For 14 point defects in crystals that contain sulfur, the maximum shift of a host atom, outward shift of the neighbours and defect formation energy given below were calculated at the MACE-MPA-0 level using MACE.

```
crystal	crystal structure	defect	max. shift of a host atom (Å)	mean outward shift of neighbours (Å)	defect formation energy (eV)
Mg3ZnS4	Cmmm	Zn vacancy, cell of 31 atoms	0.129	0.1	2.684
GaInS2	–	In vacancy, sheet, cell of 35 atoms	1.662	-0.4	2.471
Cd2SeS	P3m1	Cd vacancy (next to 1 S and 3 Se), cell of 35 atoms	0.268	-0.2	2.230
Sn4Te2SeS	P2/m	S-on-Se antisite, −1.5% biaxial strain in the (001) plane, cell of 32 atoms	0.076	-0.1	0.073
MnZnS2	Cm	Zn-on-Mn antisite, cell of 32 atoms	0.049	0.0	-0.624
W2MoS6	–	W-on-S antisite (next to 3 W), sheet, cell of 27 atoms	0.108	0.0	5.145
Zn3Hg3Te2Se3S	P31m	Hg-on-Zn antisite, cell of 36 atoms	0.194	0.2	0.903
Ni3Sn2S2	R-3m	S vacancy, cell of 27 atoms	0.312	0.0	1.944
Zn3Cd2S5	R3m	S vacancy (site 5 of 5), cell of 29 atoms	0.741	0.0	3.568
Cd2SnS3	P-3m1	Cd-on-Sn antisite, cell of 24 atoms	0.078	-0.1	-0.191
Ga2SeS	–	S-on-Se antisite, sheet, cell of 32 atoms	0.036	0.0	-0.107
MgZn2CdS4	P3m1	S vacancy (next to 1 Cd and 3 Zn), cell of 31 atoms	0.878	-0.1	3.210
Be3CdTe2S2	R3m	Cd vacancy, cell of 31 atoms	0.260	-0.2	1.309
NaLuSeS	I4_1md	S-on-Se antisite, cell of 32 atoms	0.057	0.0	-0.344
```

Of all entries, the defect formation energy is highest for the W-on-S antisite in W2MoS6, at 5.145 eV, and lowest for the Zn-on-Mn antisite in MnZnS2, at -0.624 eV. In general, the maximum shift of a host atom is larger where the defect formation energy is higher, although the trend is not strict. The tendency does not hold for the W-on-S antisite in W2MoS6 compared with the S vacancy in Ni3Sn2S2. Although the defect formation energy of the W-on-S antisite in W2MoS6 is higher, 5.145 eV as opposed to 1.944 eV, its maximum shift of a host atom of 0.108 Å is smaller than the 0.312 Å of the S vacancy in Ni3Sn2S2. Of the crystals listed, 5 contain selenium. Their mean defect formation energy is 0.551 eV, while that of the others is 2.168 eV.